## Fermi velocity and density of states near the Fermi level computed for a set of crystals that contain palladium

This table holds the Fermi velocity and density of states near the Fermi level for 8 crystals that contain palladium. None of it is measured: the numbers were computed with WC, using FLEUR MaX-R8.1. The crystal structures were relaxed beforehand with PBEsol, not with the method used for these values. Keep in mind that the mean atomic mass is fixed by the formula and is not an output of the calculations.

```
crystal	mean atomic mass (u)	mean Fermi velocity (×10⁵ m/s)	DOS within 0.2 eV of the Fermi level (states/eV per atom)
FeCoPd (Imm2)	73.73	2.533	1.078
MnPd3 (Cu3Au type)	93.55	3.305	0.980
CoPd (WC type)	82.68	3.399	1.005
SrPd (Cmcm)	97.02	3.445	0.268
YPd3 (Cu3Au type)	102.04	4.121	0.569
TiPdSi2 (Pmmm)	52.61	4.375	0.470
ScPd2Sn (Heusler)	94.13	4.922	0.485
LiPd2Sn (Heusler)	84.62	8.656	0.397
```

No crystal in the table has a Fermi velocity above that of LiPd2Sn (8.656 ×10⁵ m/s) or below that of FeCoPd (2.533 ×10⁵ m/s). The Fermi velocity and the density of states near the Fermi level mostly move in opposite directions here, with a few crystals out of step. For ScPd2Sn and SrPd the rule breaks down. The Fermi velocity is 4.922 ×10⁵ m/s for ScPd2Sn and 3.445 ×10⁵ m/s for SrPd, while the density of states near the Fermi level is 0.485 states/eV per atom for ScPd2Sn and 0.268 states/eV per atom for SrPd, so the density of states near the Fermi level of ScPd2Sn is higher. The Fermi velocity barely differs between CoPd (3.399 ×10⁵ m/s) and SrPd (3.445 ×10⁵ m/s). The density of states near the Fermi level does: 1.005 states/eV per atom against 0.268 states/eV per atom.